Calculated ionisation energy, minimum direct gap and electron affinity of sheets that contain tellurium

Using GPAW with local orbitals and PBE+D3(BJ), we calculated the ionisation energy, minimum direct gap and electron affinity of 7 sheets that contain tellurium, and the table that follows lists them for each crystal.

```json
[
  {"crystal": "GaTe", "form": "single layer", "ionisation energy (eV)": 5.029, "minimum direct gap (eV)": 1.9, "electron affinity (eV)": 3.5},
  {"crystal": "InTe", "form": "parallel, Te over Te", "ionisation energy (eV)": 4.942, "minimum direct gap (eV)": 1.3, "electron affinity (eV)": 3.7},
  {"crystal": "BiSbTe2Se", "form": "single layer", "ionisation energy (eV)": 4.932, "minimum direct gap (eV)": 1.2, "electron affinity (eV)": 4.1},
  {"crystal": "BiSbTe3", "form": "single layer", "ionisation energy (eV)": 4.902, "minimum direct gap (eV)": 1.1, "electron affinity (eV)": 4.0},
  {"crystal": "Bi4Sb2Te9", "form": "2 layers", "ionisation energy (eV)": 4.657, "minimum direct gap (eV)": 0.6, "electron affinity (eV)": 4.1},
  {"crystal": "As2Te3", "form": "single layer", "ionisation energy (eV)": 4.528, "minimum direct gap (eV)": 0.9, "electron affinity (eV)": 3.8},
  {"crystal": "Sb2Te3", "form": "2 layers", "ionisation energy (eV)": 4.405, "minimum direct gap (eV)": 0.7, "electron affinity (eV)": 3.8}
]
```

If you plot the ionisation energy against the minimum direct gap, most points follow a rising trend, so a larger minimum direct gap usually means a higher ionisation energy. Contrary to this tendency, As2Te3 has a larger minimum direct gap than Bi4Sb2Te9 (0.9 eV against 0.6 eV), while its ionisation energy is lower (4.528 eV against 4.657 eV). Averaged over the 4 crystals that contain antimony, the minimum direct gap comes to 0.9 eV, compared with 1.4 eV for the rest of the table. The minimum direct gap ranges from 0.6 eV for Bi4Sb2Te9 up to 1.9 eV for GaTe.